### Calculated phonon-limited electron mobility at 300 K and band gap for crystals that contain arsenic

The table below lists the phonon-limited electron mobility at 300 K and band gap of 8 crystals that contain arsenic, calculated with r2SCAN in VASP. For the mobility, the bands were fitted to HSE06 in VASP, and the electron–phonon couplings come from a GGA in Quantum ESPRESSO.

```
crystal,electron mobility at 300 K (cm²/(V s)),band gap (eV)
B3SbAsP (Imm2),555.4,0.671
SrMg2As2 (P-3m1),81.1,1.716
Ba2AuAs (Heusler),408.0,0.829
AlGa2InAs4 (Amm2),4815.1,0.820
BaMg2As2 (I4/mmm),116.0,0.948
AlGaSbAs (Pmm2),2040.8,0.446
Ga3SbAsP (Imm2),6692.8,0.657
GaInAsP (Pmm2),4317.5,0.716
```

A larger band gap mostly goes together with a lower phonon-limited electron mobility at 300 K in this table. An exception is found for AlGa2InAs4 and B3SbAsP: AlGa2InAs4 has the larger band gap of the two (0.820 eV against 0.671 eV), yet its phonon-limited electron mobility at 300 K is higher (4815.1 cm²/(V s) against 555.4 cm²/(V s)). The highest phonon-limited electron mobility at 300 K in the table is found for Ga3SbAsP (6692.8 cm²/(V s)), and the lowest phonon-limited electron mobility at 300 K for SrMg2As2 (81.1 cm²/(V s)).

It cannot be concluded from such calculations that every one of these crystals can be synthesised. Some are known only as hypothetical structures.